# Crystals of space group P-3m1 and their maximum atomic spin moments

The following table gathers calculated maximum atomic spin moments for 12 crystals of space group P-3m1. The calculations were performed in Quantum ESPRESSO 7.5 at the PBE level. The calculations start from structures that had been relaxed with PBEsol. Unlike the other columns, the mean atomic mass is fixed by the formula alone and was not calculated.

```
crystal    max. spin moment of an atom (μB)  mean atomic mass (u)
Li2MnO2                               4.159                 20.16
ScAl2FeO6                             3.915                 25.08
FeCoO2                                3.453                 36.69
MnFe2Ni9                              3.121                 57.91
Mn2CdSiO6                             2.988                 34.64
AlFe2Co3                              2.762                 52.58
MnCoS2                                2.448                 44.50
Co2Cu                                 1.673                 60.47
Co2W                                  1.294                100.57
Ti4Fe2CN                              1.088                 41.15
Ni5Pt                                 0.728                 81.42
Ni2Cu                                 0.014                 60.31
```

At 4.159 μB, the maximum atomic spin moment of Li2MnO2 is the largest in the table, whereas that of Ni2Cu, at 0.014 μB, is the smallest. There is a general tendency for the mean atomic mass to be lower in those crystals whose maximum atomic spin moment is larger. The tendency does not hold for MnFe2Ni9 and Ti4Fe2CN. Although the maximum atomic spin moment of MnFe2Ni9 is larger (3.121 μB as against 1.088 μB), its mean atomic mass of 57.91 u is higher than the 41.15 u of Ti4Fe2CN. For the other crystals the mean maximum atomic spin moment is 1.641 μB, while for the 4 that contain oxygen it is 3.629 μB.